# A comparison of lattice parameter b and lattice parameter a across crystals of space group Immm that contain palladium

The lattice parameter b and lattice parameter a shown below were computed for 7 crystals of space group Immm that contain palladium using PBEsol in CP2K. Unlike the other columns, the mean atomic mass is fixed by the formula and needs no calculation.

```
crystal,mean atomic mass (u),b (Å),a (Å)
Sr2PdO3,54.9,3.990,3.5241
PdPb2O3,94.8,4.047,3.6112
Ba2PdO3,71.5,4.100,3.8678
Sr2PdS3,63.0,4.636,4.0278
Sr2PdSe3,86.4,4.894,4.1562
Ca2MgPd2,63.5,5.904,4.3354
Ca2AgPd2,80.2,5.721,4.4687
```

Of all entries, Ca2MgPd2 shows the largest lattice parameter b and Sr2PdO3 the smallest. A larger lattice parameter a generally goes along with a larger lattice parameter b in this set. An example of an exception is provided by Ca2AgPd2 and Ca2MgPd2. The lattice parameter a is larger for Ca2AgPd2 (4.4687 Å) than for Ca2MgPd2 (4.3354 Å), but the lattice parameter b is smaller for Ca2AgPd2, at 5.721 Å against 5.904 Å. If we separate the 3 crystals that contain oxygen from the rest, their mean lattice parameter b is 4.046 Å, against 5.289 Å for the others. The series Sr2PdO3 3.990 Å, Sr2PdS3 4.636 Å, Sr2PdSe3 4.894 Å shows the lattice parameter b rising at every step as one element descends its group.